**Crystals that contain cadmium: density, transverse speed of sound and shear modulus**

The density, transverse speed of sound and shear modulus given here for 11 crystals that contain cadmium are computed values. They come from PBE calculations carried out with VASP 6.6.1.

```
crystal	structure	density (g/cm³)	transverse speed of sound (km/s)	shear modulus (GPa)
Zn3CdO4	P-43m	5.7	2.391	32.86
Cd4SeS3	Pm-3m	6.0	2.319	32.38
Cd2SeS	P4/mmm	6.2	2.212	30.57
MnCdTe2	P4/mmm	6.5	1.886	23.26
ZnCd2S3	P3m1	4.4	2.137	20.28
Cd4TeS3	Pmm2	4.9	1.807	16.11
CdHg3SeS3	Amm2	6.7	1.517	15.33
MgCdHg2Te3S	Pm	5.9	1.486	13.10
Cd2HgTe3	I-4m2	6.1	1.460	13.06
LiCd3	Cu3Au type	6.8	1.365	12.74
Cs2CdCl4	I4/mmm	3.5	1.444	7.26
```

There is a tendency for shear modulus and transverse speed of sound to move in the same direction. Crystals with a higher shear modulus mostly show a higher transverse speed of sound. MnCdTe2 and ZnCd2S3 run against this trend. MnCdTe2 has the higher shear modulus (23.26 GPa against 20.28 GPa). Yet its transverse speed of sound is lower, at 1.886 km/s against 2.137 km/s. Of all crystals listed, Zn3CdO4 has the highest transverse speed of sound (2.391 km/s). LiCd3 has the lowest transverse speed of sound (1.365 km/s).

PBE usually gives volumes slightly larger than measured ones. The densities are therefore slightly too low.